In this example, w2dynamics and PBEsol+DMFT were used to calculate the maximum instantaneous d-shell moment and maximum lasting d-shell moment for 12 crystals that contain nickel, and the results are collected in the table below. One detail to keep in mind is that the crystal structures were relaxed with r2SCAN before these calculations were made. The DMFT results are for the paramagnetic state at 600 K. Strictly speaking, the mean atomic mass is not a result of these calculations but a value that follows from the formula.

| crystal | structure | max. instantaneous moment of a d shell (μB) | mean atomic mass (u) | max. lasting moment of a d shell (μB) |
|---|---|---|---|---|
| Al3NiCu2 | P-3m1 | 0.92 | 44.5 | 0.0 |
| Ni2PtSi4 | R-3m | 0.97 | 60.7 | 0.0 |
| Ni2Ir2SiGe | P4mm | 0.99 | 100.4 | 0.1 |
| GaNi9Ge2 | P-3m1 | 1.01 | 61.9 | 0.1 |
| ZrInNi4 | F-43m | 1.02 | 73.5 | 0.1 |
| TiAl3Ni2 | P-3m1 | 1.65 | 41.0 | 0.2 |
| Co7Ni2 | P-31m | 1.66 | 58.9 | 1.0 |
| Al2NiCu3O6 | C2/m | 1.83 | 33.3 | 1.8 |
| Sr3Ni2O5 | Immm | 1.85 | 46.0 | 1.8 |
| Mg2ZnNiO4 | Pm | 1.93 | 29.6 | 1.9 |
| Fe7Ni | Fm-3m | 2.39 | 56.2 | 1.8 |
| MnNi4Ge3 | Im-3m | 3.61 | 63.4 | 3.5 |

As a general pattern, the maximum instantaneous d-shell moment tends to be larger where the maximum lasting d-shell moment is larger. Some crystals may not follow it. Not every pair follows it. Compare Mg2ZnNiO4 and Fe7Ni: the maximum lasting d-shell moment of Mg2ZnNiO4 is 1.9 μB, that of Fe7Ni is 1.8 μB, but for the maximum instantaneous d-shell moment we find 1.93 μB for Mg2ZnNiO4 and 2.39 μB for Fe7Ni, so the maximum instantaneous d-shell moment of Mg2ZnNiO4 is smaller. Looking down the column, MnNi4Ge3 has the largest maximum instantaneous d-shell moment in the table (3.61 μB), while Al3NiCu2 has the smallest (0.92 μB).